# Table of volume per atom, band gap and density for crystals of three elements

Here the calculated volume per atom, band gap and density are shown for 8 crystals of three elements. The values come from B3LYP calculations carried out in VASP 6.6.1.

```
crystal   structure  volume per atom (Å³)  band gap (eV)  density (g/cm³)
MgSiP2        I-42d                21.330            2.8             2.23
SrMg2P2       P-3m1                23.679            2.7             2.78
SrMg2As2      P-3m1                25.687            2.5             3.70
SrMg2Sb2      P-3m1                31.265            2.1             4.03
MgPbP2        I-42d                27.323            1.2             4.46
TlCuS2        P-4m2                23.621            0.4             5.84
LiTaO3          R3c                10.785            5.5             7.26
TaAgO3         R-3c                12.521            3.7             8.93
```

Across most of the table, the crystals with a larger band gap are the ones with a smaller volume per atom. TlCuS2 and SrMg2As2 are one counterexample. The band gap of SrMg2As2 (2.5 eV) is larger than that of TlCuS2 (0.4 eV), but the volume per atom of SrMg2As2 (25.687 Å³) is larger than that of TlCuS2 (23.621 Å³). A steady fall in the band gap is seen in the series SrMg2P2 2.7 eV, SrMg2As2 2.5 eV, SrMg2Sb2 2.1 eV, where one element is replaced by the next one down its group.